# Table of band gap and ionisation energy for films that contain germanium

For 8 films that contain germanium, I ran HSE06@PBE calculations in GPAW and collected the band gap and ionisation energy in the table below. Before these calculations, the structures had been relaxed with PBE.

<table>
<tr><th>crystal</th><th>crystal structure</th><th>film</th><th>band gap (eV)</th><th>ionisation energy (eV)</th></tr>
<tr><td>SiGe2(100)</td><td>C2/m</td><td>12.0 Å, H-capped</td><td>1.547</td><td>4.73</td></tr>
<tr><td>Si7Ge(010)</td><td>Cmm2</td><td>4.7 Å, H-capped</td><td>1.689</td><td>5.41</td></tr>
<tr><td>Si2GeN4(010)</td><td>P2_1/m</td><td>4.5 Å</td><td>1.765</td><td>6.78</td></tr>
<tr><td>GeC(10-10)</td><td>wurtzite</td><td>16.9 Å, H-capped</td><td>3.350</td><td>4.82</td></tr>
<tr><td>Ga2SiGeO7(010)</td><td>Cm</td><td>12.2 Å</td><td>3.606</td><td>8.57</td></tr>
<tr><td>GeO2(0001)</td><td>P3_121</td><td>13.4 Å</td><td>5.056</td><td>9.77</td></tr>
<tr><td>LiGeBO4(100)</td><td>I-4</td><td>11.4 Å</td><td>5.190</td><td>8.59</td></tr>
<tr><td>RbKGeF6(11-20)</td><td>P3m1</td><td>5.9 Å</td><td>7.658</td><td>9.37</td></tr>
</table>

The band gap ranges from 1.547 eV for SiGe2(100) up to 7.658 eV for RbKGeF6(11-20). There is a tendency for the ionisation energy to be higher where the band gap is larger.

Compare GeC(10-10) with Si7Ge(010): at 3.350 eV against 1.689 eV, the band gap of GeC(10-10) is larger, while its ionisation energy of 4.82 eV is lower than the 5.41 eV of Si7Ge(010). Of these crystals, 4 contain silicon. Their mean band gap is 2.152 eV, while the others have a mean of 5.314 eV.